## Table of effective electron mass, Poisson's ratio, elastic constant C13 and minimum optical phonon frequency for crystals that contain silver

The following entries cover 8 crystals that contain silver. Their effective electron mass, Poisson's ratio, elastic constant C13 and minimum optical phonon frequency are calculated values, obtained with PBEsol in SIESTA.

| crystal | electron mass (mₑ) | Poisson's ratio | C13 (GPa) | min. optical phonon at Γ (cm⁻¹) |
|---|---|---|---|---|
| TaNbAg2O6 (R-3) | 0.430 | 0.397 | 159.00 | −87.44 |
| CdAg2SiS4 (I-42m) | 0.179 | 0.392 | 61.03 | 29.05 |
| Li4AgCl5 (I4/mmm) | 0.500 | 0.300 | 21.21 | 31.99 |
| Mg2AlAgTe4 (I-42m) | 0.141 | 0.361 | 36.34 | 36.14 |
| Mg2AlAgSe4 (I-42m) | 0.156 | 0.378 | 47.60 | 40.16 |
| SrAg2Se2 (P-3m1) | 0.087 | 0.350 | 40.44 | 57.25 |
| ScAgS2 (P3m1) | 0.795 | 0.419 | 69.87 | 65.48 |
| SrAg2S2 (P-3m1) | 0.146 | 0.311 | 46.81 | 74.09 |

Of the crystals listed, ScAgS2 has the highest Poisson's ratio, at 0.419, and Li4AgCl5 the lowest, at 0.300. On the whole, the Poisson's ratio is higher where the elastic constant C13 is higher. Compared with Mg2AlAgTe4, SrAg2S2 has the higher elastic constant C13 (46.81 GPa against 36.34 GPa) and yet the lower Poisson's ratio (0.311 against 0.361). Imaginary frequencies appear in the phonon table as negative values. Any such value means that the structure is unstable in its present form.